**Point defects in crystals that contain tin: gap between filled and empty levels and defect formation energy from calculation**

Listed here are 10 point defects in crystals that contain tin together with their gap between filled and empty levels and defect formation energy, which were obtained from r2SCAN calculations in VASP.

```json
[
  {"crystal": "Si9Sn", "crystal structure": "R3m", "defect": "Sn-on-Si antisite (site 6 of 9), cell of 30 atoms", "gap between filled and empty levels (eV)": 0.14, "defect formation energy (eV)": -0.3},
  {"crystal": "Si7Ge8Sn", "crystal structure": "F-43m", "defect": "Ge-on-Si antisite (site 1 of 2), cell of 32 atoms", "gap between filled and empty levels (eV)": 0.58, "defect formation energy (eV)": 0.0},
  {"crystal": "Si5GeSn2", "crystal structure": "Cmm2", "defect": "Si-on-Ge antisite, cell of 32 atoms", "gap between filled and empty levels (eV)": 0.40, "defect formation energy (eV)": 0.1},
  {"crystal": "HgSnCO", "crystal structure": "R3m", "defect": "C vacancy, cell of 63 atoms", "gap between filled and empty levels (eV)": 0.21, "defect formation energy (eV)": 0.3},
  {"crystal": "Ge4SnTe4S", "crystal structure": "R3m", "defect": "Ge vacancy (site 1 of 4), cell of 29 atoms", "gap between filled and empty levels (eV)": 0.00, "defect formation energy (eV)": 0.5},
  {"crystal": "SnPS3", "crystal structure": "Pc", "defect": "Sn vacancy (9-fold site), cell of 39 atoms", "gap between filled and empty levels (eV)": 0.97, "defect formation energy (eV)": 2.4},
  {"crystal": "HfSn3O8", "crystal structure": "Pmmm", "defect": "O vacancy (site 1 of 4), cell of 23 atoms", "gap between filled and empty levels (eV)": 1.25, "defect formation energy (eV)": 4.7},
  {"crystal": "MgCdSiSnO6", "crystal structure": "R3", "defect": "Cd-on-Sn antisite, cell of 70 atoms", "gap between filled and empty levels (eV)": 0.43, "defect formation energy (eV)": 4.8},
  {"crystal": "Si5SnN8", "crystal structure": "Pm", "defect": "Sn interstitial, cell of 29 atoms", "gap between filled and empty levels (eV)": 1.84, "defect formation energy (eV)": 5.0},
  {"crystal": "Si2GeSnO8", "crystal structure": "Cmm2", "defect": "Si vacancy (site 2 of 2), cell of 23 atoms", "gap between filled and empty levels (eV)": 0.00, "defect formation energy (eV)": 14.6}
]
```

Comparing the gap between filled and empty levels with the defect formation energy across the table reveals no systematic trend. A mean gap between filled and empty levels of 0.24 eV is found for the 4 entries that contain germanium, while the remaining entries give 0.81 eV.